The Fermi velocity, density and volume per atom of 12 crystals that contain aluminium were obtained from rev-vdW-DF2 calculations run in CP2K 2026.2, and the results are tabulated here. The mean atomic mass was obtained from the formula of each crystal, not from the calculations.

```
crystal     structure  mean atomic mass (u)  mean Fermi velocity (×10⁵ m/s)  density (g/cm³)  volume per atom (Å³)
AlRh        CsCl type                 64.95                           5.464            8.017                  13.5
AlIr        CsCl type                109.60                           4.461           13.356                  13.6
AlRu        NiAs type                 64.03                           4.438            7.561                  14.1
Li2AlPd         F-43m                 36.82                           8.467            4.341                  14.1
AlMo             Cmmm                 61.47                           6.125            6.657                  15.3
ScAlPd2       Heusler                 71.19                           6.318            7.357                  16.1
Zn2AlAg         F-43m                 66.40                          12.574            6.765                  16.3
NbAl         I4_1/amd                 59.94                           4.290            5.865                  17.0
AlAg         I4_1/amd                 67.43                          10.528            6.586                  17.0
AlAg        NiAs type                 67.43                           9.792            6.561                  17.1
AlCuAg   half-Heusler                 66.13                          11.178            6.336                  17.3
Sc2AlAg         F-43m                 56.19                           1.501            4.781                  19.5
```

- The volume per atom ranged from 13.5 Å³ for AlRh to 19.5 Å³ for Sc2AlAg.
- Crystals with a larger volume per atom mostly had a lower density.
- The tendency did not hold for AlAg (I4_1/amd) and Li2AlPd. AlAg (I4_1/amd) had a volume per atom of 17.0 Å³ and a density of 6.586 g/cm³, while Li2AlPd had 14.1 Å³ and 4.341 g/cm³, so the larger volume per atom came with the higher density.
- Compared with Li2AlPd, AlAg (I4_1/amd) had a larger volume per atom but heavier atoms on average (67.43 u against 36.82 u), and this made it the denser of the two.
- The 5 crystals that contain silver had a mean volume per atom of 17.4 Å³, the others one of 14.8 Å³.